For 8 crystals that contain indium, the Sommerfeld coefficient, maximum instantaneous d-shell moment and maximum lasting d-shell moment were calculated with PBEsol+DMFT using w2dynamics 1.1.5 on the bands of Quantum ESPRESSO 7.5, and the results are given below. The crystal structures had been relaxed with r2SCAN before these calculations. The DMFT results are for the paramagnetic state at 600 K. The mean atomic mass in the table is not a calculated result but follows directly from the formula.

```
crystal,mean atomic mass (u),Sommerfeld coefficient γ (mJ/(K²·mol of atoms)),max. instantaneous moment of a d shell (μB),max. lasting moment of a d shell (μB)
InAu2Pd (P4/mmm),153.8,0.9,0.6,0.01
InAu4Pd7 (P-43m),137.3,1.1,0.7,0.04
InNiAuSn (P3m1),122.3,1.4,1.0,0.06
TaInRu2 (Heusler),124.5,0.2,1.5,0.06
In3Ni2Au (Cmmm),109.8,1.4,1.0,0.07
In2Ru (P4/mmm),110.2,1.1,1.5,0.09
In2NiAgAu (P3m1),118.6,1.5,1.0,0.12
InRu2Pb3 (Fmmm),156.4,2.6,1.5,0.18
```

The maximum lasting d-shell moment and the Sommerfeld coefficient tend to rise together: a larger maximum lasting d-shell moment usually goes with a larger Sommerfeld coefficient. In2Ru and InNiAuSn break the pattern. The maximum lasting d-shell moment is 0.09 μB for In2Ru and 0.06 μB for InNiAuSn, yet the Sommerfeld coefficient of In2Ru, 1.1 mJ/(K²·mol of atoms), is smaller than the 1.4 mJ/(K²·mol of atoms) of InNiAuSn. InRu2Pb3 has the largest Sommerfeld coefficient in the table, 2.6 mJ/(K²·mol of atoms), and TaInRu2 has the smallest, 0.2 mJ/(K²·mol of atoms).